Calculated values of elastic constant C13, elastic constant C12 and lattice parameter a for crystals of space group I4/m that contain oxygen

The table reports elastic constant C13, elastic constant C12 and lattice parameter a for 8 crystals of space group I4/m that contain oxygen. These values were not measured but calculated, with SevenNet-l3i5 in SevenNet. It should be kept in mind that the mean atomic mass follows from the formula and is not a calculated result.

```
crystal    C13 (GPa)  C12 (GPa)   a (Å)  mean atomic mass (u)
Ba4CaO5         43.6         46  8.6403                    67
Zr4HfO10       115.8        158  8.1194                    47
Sr4CaO5         44.4         47  8.1162                    47
Mg4VO5          86.8         81  6.7927                    23
Mg4ZnO5        101.9         91  6.7629                    24
Ba2HfPbO6       92.6         78  6.0324                    76
Ba2SnPbO6       81.0         76  6.0194                    70
HfNbPb2O6      110.8        123  5.8061                    78
```

A broad positive relation between elastic constant C13 and elastic constant C12 is seen: the crystals with a higher elastic constant C13 mostly show a higher elastic constant C12. An exception to this tendency is provided by Ba2HfPbO6 and Mg4VO5: Ba2HfPbO6 has the higher elastic constant C13 of the two (92.6 GPa against 86.8 GPa), yet its elastic constant C12 (78 GPa) is lower than that of Mg4VO5 (81 GPa). A mean elastic constant C13 of 106.4 GPa is obtained for the 3 crystals that contain hafnium, and one of 71.5 GPa for the rest. Values of the elastic constant C13 range from 43.6 GPa for Ba4CaO5 to 115.8 GPa for Zr4HfO10.